Using UPET 0.3.1 with PET-OMat-S, we computed density and mean nearest-neighbour distance for 8 crystals that contain tantalum. The values follow.

| crystal | structure | density (g/cm³) | mean nearest-neighbour distance (Å) |
|---|---|---|---|
| Ta2CN | Imm2 | 14.3 | 2.23 |
| TiTa7C8 | Pmmm | 13.2 | 2.22 |
| TaMo2N3 | P-3m1 | 11.0 | 2.17 |
| TaTe2 | Pa-3 | 8.8 | 2.83 |
| ScTaGa2 | Pmn2_1 | 8.4 | 2.61 |
| TaSiC2 | P6_3mc | 7.8 | 1.97 |
| KTaO3 | R3m | 6.8 | 2.16 |
| TaNbAl10 | P312 | 4.6 | 2.81 |

With 14.3 g/cm³, Ta2CN tops the table in density. At the bottom is TaNbAl10, with 4.6 g/cm³. Here the mean nearest-neighbour distance and the density are not clearly related.